**Calculated ionisation energy and band gap of films with (111) faces**

For 8 films with (111) faces, the table gives the ionisation energy and band gap. These are calculated values, obtained with HSE06 in VASP 6.6.1. The crystal structures were relaxed beforehand with PBEsol.

| crystal | crystal structure | film | ionisation energy (eV) | band gap (eV) |
|---|---|---|---|---|
| C(111) | diamond | 4.1 Å, H-capped | 4.790 | 3.9 |
| Si(111) | diamond | 9.4 Å, H-capped | 5.229 | 1.8 |
| Cu2O(111) | Pn-3m | 9.7 Å | 5.674 | 1.9 |
| Ge4Br(111) | – | 13 Å, H-capped, Br at the surface | 5.832 | 0.9 |
| Si3F(111) | – | 9 Å, H-capped, F at the surface | 7.157 | 1.6 |
| Ge3F(111) | – | 10 Å, H-capped, F at the surface | 7.585 | 0.9 |
| Cs2TiCl6(111) | Fm-3m | 5.9 Å | 7.602 | 3.8 |
| CaF2(111) | fluorite | 15.6 Å | 9.669 | 8.6 |

The band gap and the ionisation energy do not show any clear connection across these crystals.